Films that contain tantalum: density of states near the Fermi level and work function

PBE calculations in GPAW with local orbitals give the density of states near the Fermi level and work function of the 6 films that contain tantalum listed here. All structures had first been relaxed, using PBEsol.

<table>
<tr><th>crystal</th><th>crystal structure</th><th>film</th><th>DOS within 0.2 eV of the Fermi level (states/eV per atom)</th><th>work function (eV)</th></tr>
<tr><td>TaN(10-10)</td><td>NiAs type</td><td>10.0 Å</td><td>0.37</td><td>4.3</td></tr>
<tr><td>TaW2Mo(010)</td><td>–</td><td>9 Å, Mo at the surface</td><td>0.69</td><td>4.6</td></tr>
<tr><td>TaW(010)</td><td>–</td><td>9 Å, Ta at the surface</td><td>0.79</td><td>4.8</td></tr>
<tr><td>TiTaW2(010)</td><td>–</td><td>9 Å, Ti at the surface</td><td>1.28</td><td>4.6</td></tr>
<tr><td>TaNbW2(010)</td><td>–</td><td>9 Å, Nb at the surface</td><td>0.76</td><td>4.6</td></tr>
<tr><td>Ta2Nb7(111)</td><td>–</td><td>8 Å, Ta at the surface</td><td>1.24</td><td>3.8</td></tr>
</table>

Of all entries, TiTaW2(010) has the highest density of states near the Fermi level (1.28 states/eV per atom) and TaN(10-10) the lowest (0.37 states/eV per atom). Here the work function says little about the density of states near the Fermi level.